Crystals of space group P-3m1 that contain germanium: minimum optical phonon frequency, band gap and density

For 7 crystals of space group P-3m1 that contain germanium, we calculated the minimum optical phonon frequency, band gap and density with PBE in the unnamed plane-wave code, and the results are listed in the table.

\begin{tabular}{lrrr}
\hline
crystal & min. optical phonon at Γ (cm⁻¹) & band gap (eV) & density (g/cm³) \\
\hline
ZrGe3Sn2O9 & -231.24 & 2.1 & 5.369 \\
Lu2Ge2O5 & -188.00 & 0.7 & 6.736 \\
BaSr2MgGe2O8 & -100.60 & 3.8 & 5.036 \\
Ge2Sn & 42.12 & 0.0 & 5.208 \\
SiGe2 & 63.91 & 0.5 & 4.255 \\
Zr2GeO6 & -50.10 & 2.0 & 6.102 \\
Ge2C & 67.10 & 0.0 & 5.502 \\
\hline
\end{tabular}

A larger band gap usually goes with a lower minimum optical phonon frequency in this table. This is a tendency, and it has exceptions. A counterexample is BaSr2MgGe2O8, which has a larger band gap than ZrGe3Sn2O9 (3.8 eV against 2.1 eV) and still a minimum optical phonon frequency that is higher (-100.60 cm⁻¹ against -231.24 cm⁻¹). Keep in mind that PBE tends to give band gaps below the measured values. PBE usually gives volumes slightly larger than measured, and so densities slightly too low. Whenever the phonon table shows a negative frequency, keep in mind that it is really an imaginary one. Its presence means that this form of the structure is not stable.